Computed values of work function and density of states near the Fermi level for films that contain copper

The table lists the work function and density of states near the Fermi level of 9 films that contain copper, as calculated with AM05 in SIESTA 5.4.2. The crystal structures had been relaxed with PBEsol before these calculations.

| crystal | crystal structure | film | work function (eV) | DOS within 0.2 eV of the Fermi level (states/eV per atom) |
|---|---|---|---|---|
| Al2CuPt(001) | P2_1 | 4.8 Å | 4.5 | 0.35 |
| AlCu(10-10) | R-3m | 4.8 Å | 4.3 | 0.37 |
| CoCuSi2(010) | Pmc2_1 | 11.3 Å | 3.9 | 0.50 |
| ZrCuSi2(100) | P4/nmm | 5.5 Å | 4.0 | 0.56 |
| SrCu2O3(100) | Pmmn | 5.9 Å | 3.8 | 0.57 |
| LaCu2(10-11) | P6/mmm | 5.3 Å | 1.6 | 0.79 |
| TiCuRuW(110) | P4mm | 4.4 Å | 3.8 | 0.91 |
| CoCu(100) | C2/m | 16.2 Å | 4.8 | 0.91 |
| NiCu(10-10) | R-3m | 4.3 Å | 4.7 | 1.20 |

Among these crystals, the density of states near the Fermi level of NiCu(10-10) is the highest, at 1.20 states/eV per atom. That of Al2CuPt(001) is the lowest, at 0.35 states/eV per atom. In this set of crystals, the density of states near the Fermi level does not follow the work function in any recognizable way.